# Results for crystals of space group Cmm2 that contain tellurium: formation energy, lattice parameter b and effective hole mass

We calculated formation energy, lattice parameter b and effective hole mass for 6 crystals of space group Cmm2 that contain tellurium. The runs used PBE in GPAW. Results are in the table.

```
crystal,formation energy (eV/atom),b (Å),hole mass (mₑ)
BaZrAg2Te4,-0.75,10.607,0.57
TaCuAg2Te2S2,-0.42,9.169,0.56
TaAg3Te2S2,-0.39,9.255,0.54
TaCu3Te2S2,-0.45,8.402,0.47
ZnCd3Te2S2,-0.53,8.756,0.18
ZnCd3Te2Se2,-0.54,8.919,0.14
```

In most cases, a larger effective hole mass goes with a larger lattice parameter b. The trend fails for TaCu3Te2S2 and ZnCd3Te2Se2. Of the two, TaCu3Te2S2 has the larger effective hole mass, at 0.47 mₑ against 0.14 mₑ. Yet its lattice parameter b of 8.402 Å is smaller than the 8.919 Å of ZnCd3Te2Se2. Mean lattice parameter b: 9.677 Å for the 3 crystals that contain silver, 8.692 Å for the rest. Not every crystal here is known to be possible to make. Some exist only on paper. Calculations of this kind do not settle that.